# Computed band gaps of crystals that contain beryllium

For 9 crystals that contain beryllium, the band gaps given below were calculated with HISS using the unnamed plane-wave code. The calculations start from structures that had already been relaxed with r2SCAN. The mean atomic mass is given by the composition alone and requires no calculation of the crystal.

\begin{tabular}{lrrr}
\hline
crystal & structure & mean atomic mass (u) & band gap (eV) \\
\hline
BeO & P4\_2/mnm & 13 & 10.31 \\
BeAl2SiN4 & I-42m & 18 & 5.45 \\
BeS & zinc blende & 21 & 4.58 \\
BeCuS2 & P-4m2 & 34 & 0.00 \\
BeSe & zinc blende & 44 & 3.88 \\
BeAl2SiAs4 & I-42m & 49 & 2.11 \\
ZnBe3Se4 & P-43m & 51 & 3.93 \\
BeGeAs2 & I-42d & 58 & 1.56 \\
BeHg2S3 & Imm2 & 84 & 1.91 \\
\hline
\end{tabular}

As the mean atomic mass increases, the band gap tends to decrease. Take ZnBe3Se4 and BeCuS2. The mean atomic mass of ZnBe3Se4 is higher, 51 u against 34 u, but its band gap, 3.93 eV, is larger than that of BeCuS2, 0.00 eV. Of all entries, the largest band gap belongs to BeO (10.31 eV) and the smallest band gap to BeCuS2 (0.00 eV).